**Calculated effective hole mass and volume per atom for crystals that contain gallium**

I calculated the effective hole mass and volume per atom of 12 crystals that contain gallium with PBEsol in SIESTA 5.4.2, and the results are in the table below. I added the mean atomic mass for comparison. It comes from the formula, not from the calculations.

```
crystal             hole mass (mₑ)  volume per atom (Å³)  mean atomic mass (u)
LiGaO2 (Pna2_1)               1.06                 10.94                  27.2
Al2GaInO6 (P-3m1)             1.39                 10.37                  33.5
AlGa2N3 (P6_3mc)              0.57                 11.19                  34.7
LuAl2GaO6 (R3)                1.79                 10.01                  39.5
YAl2Ga4InN8 (Cm)              2.34                 12.46                  40.5
ScGaInN3 (Cm)                 0.89                 13.75                  45.3
Y4Sc2GaInN8 (Cm)              0.53                 12.90                  46.4
BaZrGa2O6 (R32)               1.31                 11.74                  46.4
Al2Ga4As3P3 (C2)              0.19                 21.84                  54.2
Al3Ga4As7 (R3m)               0.14                 23.14                  63.2
Ga2In3As2P3 (Cm)              0.08                 24.73                  72.7
Al3Ga2Sb4As (Imm2)            0.11                 28.03                  78.2
```

Crystals with a higher mean atomic mass mostly have a larger volume per atom as well. LuAl2GaO6 and LiGaO2 go against this. The mean atomic mass of LuAl2GaO6 is higher (39.5 u against 27.2 u), but its volume per atom is smaller than that of LiGaO2 (10.01 Å³ against 10.94 Å³). Of all the crystals here, Al3Ga2Sb4As has the largest volume per atom (28.03 Å³), while LuAl2GaO6 has the smallest (10.01 Å³). Taking the 4 crystals that contain arsenic on their own, their volume per atom averages 24.44 Å³, against 11.67 Å³ for the rest.